# Calculated bulk modulus, mean nearest-neighbour distance and band gap for crystals that contain phosphorus

Using VASP with r2SCAN, we computed the bulk modulus, mean nearest-neighbour distance and band gap of 10 crystals that contain phosphorus. The results are listed in the table.

```
crystal      structure  bulk modulus (GPa)  mean nearest-neighbour distance (Å)  band gap (eV)
In3SbAsP            Cm                55.2                               2.6220           0.00
AlInBiP           Pmm2                55.7                               2.5583           0.00
AlInSbP            R3m                60.8                               2.4899           0.51
Ga3SbAsP            Cm                69.5                               2.4288           0.76
ThPTe           P4/nmm                80.0                               3.0454           0.00
Y3TlP4           Pm-3m                83.8                               2.8503           0.00
Be2SiGeAs3P         P1                84.2                               2.2391           0.90
Al2BAsP2         I-4m2               100.2                               2.2362           1.01
TiP          rock salt               143.2                               2.4917           0.00
ZrPN3             Amm2               174.5                               1.7301           0.97
```

- With a mean nearest-neighbour distance of 2.4899 Å, AlInSbP was almost level with TiP, which had 2.4917 Å. The band gap of the two, however, was 0.51 eV and 0.00 eV, a clear difference.
- Crystals with a larger mean nearest-neighbour distance tended to have a smaller band gap.
- Al2BAsP2 and ZrPN3 went against this. With 2.2362 Å, Al2BAsP2 had a larger mean nearest-neighbour distance than ZrPN3, which had 1.7301 Å. Even so, the band gap of Al2BAsP2, 1.01 eV, was larger than that of ZrPN3, 0.97 eV.
- The 4 crystals that contain arsenic had a mean band gap of 0.67 eV, while the mean for the remaining crystals was 0.25 eV.

Calculations like these said nothing about whether the crystals can all be made. Some of them have never been more than paper structures.